Bulk modulus, c-axis phonon-limited resistivity at 300 K and electron–phonon coupling constant computed for crystals of space group P4/mmm that contain rhodium

This entry recorded the bulk modulus, c-axis phonon-limited resistivity at 300 K and electron–phonon coupling constant of 11 crystals of space group P4/mmm that contain rhodium. All values were calculated at the PBEsol level with the unnamed code.

```
crystal   bulk modulus (GPa)  c-axis phonon-limited resistivity at 300 K (μΩ cm)  electron–phonon coupling λ
TaCo2Rh               278.41                                                  10                        0.20
Rh2WMo                309.27                                                   7                        0.34
Ta2Al5Rh              152.07                                                  64                        0.84
Al2CuRh3              213.41                                                  12                        0.19
NbAlRh2               229.21                                                  10                        0.56
NbAl5Rh4              195.88                                                  15                        0.20
Al5RhW2               172.59                                                  76                        0.62
Al5RhMo2              161.34                                                  82                        0.70
NbRhIr2               324.81                                                   8                        0.23
TiAl5Rh               121.66                                                  22                        0.37
TaAl2Rh               182.43                                                  28                        0.43
```

The table showed a tendency for crystals of higher c-axis phonon-limited resistivity at 300 K to have a lower bulk modulus. Compared with TiAl5Rh, Al5RhW2 had a higher c-axis phonon-limited resistivity at 300 K, 76 μΩ cm against 22 μΩ cm, but a higher bulk modulus, 172.59 GPa against 121.66 GPa, contrary to the tendency. For the 8 crystals that contain aluminium, the mean bulk modulus came to 178.57 GPa. The remaining crystals averaged 304.16 GPa.